We calculated the density of states near the Fermi level and net spin moment per atom of 12 films that contain iron. The method was WC, and the program was SIESTA. The results are in the table. We did not relax the structures here. That had been done earlier with PBE.

```
crystal          crystal structure                    film  DOS within 0.2 eV of the Fermi level (states/eV per atom)  net moment per atom (μB)
FeCoB2(100)                 Pmn2_1                   9.0 Å                                                        0.6                     0.297
Fe2TeSe(11-20)               P-6m2                   6.0 Å                                                        1.0                     1.166
FeB(010)                         –  7 Å, Fe at the surface                                                        1.0                     0.702
ZnFeNiSn(110)                 P4mm                   6.4 Å                                                        0.7                     0.669
Fe2NiPt(110)                  Pmmm                   6.4 Å                                                        0.9                     1.746
FeCo2Pt3(010)                 C2/m                   7.6 Å                                                        1.2                     1.370
FeNi3(111)              Cu3Au type                   8.2 Å                                                        0.9                     1.217
Fe3Pd(010)                    Cmmm                   4.2 Å                                                        0.9                     2.238
TiFeSb4(100)                  I422                   6.6 Å                                                        0.9                     0.282
FeCo(110)                CsCl type                   8.0 Å                                                        0.7                     2.283
MnFe2CoNi2(001)               P2/m                  18.3 Å                                                        0.7                     2.013
Fe3Ni2(001)                   C2/m                  16.5 Å                                                        0.9                     1.883
```

No clear pattern connected density of states near the Fermi level with net spin moment per atom among these crystals. Of all the crystals, FeCo(110) reached the largest net spin moment per atom: 2.283 μB. TiFeSb4(100) had the smallest net spin moment per atom: 0.282 μB.